Each row gives one of 8 crystals that contain tin, with the density, band gap and mean nearest-neighbour distance calculated with PBEsol in Quantum ESPRESSO.

| crystal | density (g/cm³) | band gap (eV) | mean nearest-neighbour distance (Å) |
|---|---|---|---|
| In2NiSn (Heusler) | 8.2 | 0.0 | 2.9903 |
| Ag3Sn (Fm-3m) | 10.1 | 0.0 | 2.8694 |
| MgSnSe2 (R-3m) | 5.3 | 0.3 | 2.8207 |
| ZnSnS2 (P4/mmm) | 5.2 | 0.0 | 2.6939 |
| Si14GeSn (P-42m) | 2.9 | 0.2 | 2.3732 |
| Sn3PbO8 (Cmmm) | 7.6 | 0.2 | 2.0766 |
| HfGeSn4N8 (Pm) | 6.3 | 0.5 | 1.9775 |
| AlInGeSnO6 (R3) | 6.1 | 1.4 | 1.9618 |

With almost equal mean nearest-neighbour distance, 1.9775 Å for HfGeSn4N8 and 1.9618 Å for AlInGeSnO6, the two differ clearly in band gap: 0.5 eV against 1.4 eV. The band gap mostly falls as the mean nearest-neighbour distance rises across the table. MgSnSe2 runs against this: its mean nearest-neighbour distance is larger than that of Si14GeSn (2.8207 Å against 2.3732 Å), yet its band gap is larger (0.3 eV against 0.2 eV).